## Calculated volume per atom and Debye temperature of crystals that contain oxygen

The table lists the calculated volume per atom and Debye temperature of 20 crystals that contain oxygen, obtained with r2SCAN in the unnamed code.

| crystal | structure | volume per atom (Å³) | elastic Debye temperature (K) |
|---|---|---|---|
| BaSr3Sb2O | I4mm | 32.1 | 242.8 |
| CsScMo2O8 | P-3m1 | 19.9 | 287.3 |
| BaSrO2 | P-6m2 | 18.7 | 323.1 |
| CaHgO2 | R-3m | 17.2 | 209.4 |
| CdO | P6_3mc | 16.3 | 208.0 |
| MgCdO2 | P3m1 | 14.0 | 344.6 |
| ZrTiPb2O6 | P4mm | 13.7 | 338.5 |
| Sr2Ti2O5 | P4/mmm | 13.0 | 580.5 |
| Cu2O | Pn-3m | 12.8 | 158.3 |
| Lu6AlGaO12 | R-3 | 12.5 | 422.1 |
| TaO | Pm-3m | 12.4 | 525.5 |
| GaInCu2O4 | P-3m1 | 12.3 | 394.1 |
| Ca2Ti2O5 | P4/mmm | 12.1 | 643.7 |
| CeZr3O8 | Pm-3m | 11.6 | 585.8 |
| ScAlGaInO6 | R3 | 10.6 | 633.5 |
| MgGa2O4 | Imma | 10.1 | 667.9 |
| Al3InO6 | R-3 | 10.0 | 748.0 |
| MgZnSi4O10 | Amm2 | 9.5 | 754.6 |
| NaCoO2 | R-3m | 9.3 | 710.9 |
| Al3GaO6 | R3 | 8.8 | 897.0 |

A higher Debye temperature mostly goes with a smaller volume per atom. Compared with Cu2O, BaSrO2 has the higher Debye temperature (323.1 K against 158.3 K), yet its volume per atom is larger, at 18.7 Å³ against 12.8 Å³. The mean Debye temperature is 675.1 K for the 4 crystals that contain aluminium and 435.9 K for the others.